**Results for crystals with the antifluorite structure: formation energy and lattice parameter a**

Using CP2K 2026.2 and PBEsol, we obtained the formation energy and lattice parameter a of 13 crystals with the antifluorite structure, listed in the table that follows.

```
crystal	formation energy (eV/atom)	a (Å)
V2Co	0.383	5.49
Ru2P	-0.302	5.52
Ir2P	-0.380	5.53
Al2Ni	-0.424	5.65
Al2Cu	-0.199	5.75
Al2Rh	-0.610	5.84
Al2Ir	-0.608	5.87
Zn2Pt	-0.267	5.89
In2Pt	-0.452	6.40
In2Ge	0.098	6.82
Ca2Si	-0.444	7.11
In2Sn	0.061	7.18
In2Pb	0.170	7.33
```

In this table, the lattice parameter a shows no clear dependence on the formation energy. The mean formation energy is -0.460 eV/atom among the 4 entries that contain aluminium and -0.126 eV/atom among those that do not.